VASP 6.6.1 calculations with PBE gave the density and volume per atom of the 16 crystals of space group F-43m tabulated below.

```
crystal  density (g/cm³)  volume per atom (Å³)
NaB2                2.40                 10.29
AlBiO4              6.91                 12.02
Li4ZrO3             2.40                 14.45
Mo5Te               9.77                 17.20
Zn5BiO              6.80                 19.24
Ga2P                4.57                 20.66
GaBiP4              5.12                 21.77
Al4Cd               3.25                 22.51
Ca2Cu5              3.64                 25.96
In5O                6.20                 26.33
LuWTe4              8.94                 26.92
La4TaO              7.35                 28.33
In5Sb               6.50                 29.63
SnTe5               6.85                 30.59
Be3Te4              2.85                 44.76
FeBr4               2.12                 58.92
```

The volume per atom shows no clear dependence on the density in these data. Density follows from two quantities: the mean atomic mass and the volume per atom. Their ratio in u per Å³, times 1.6605, is the density in g/cm³.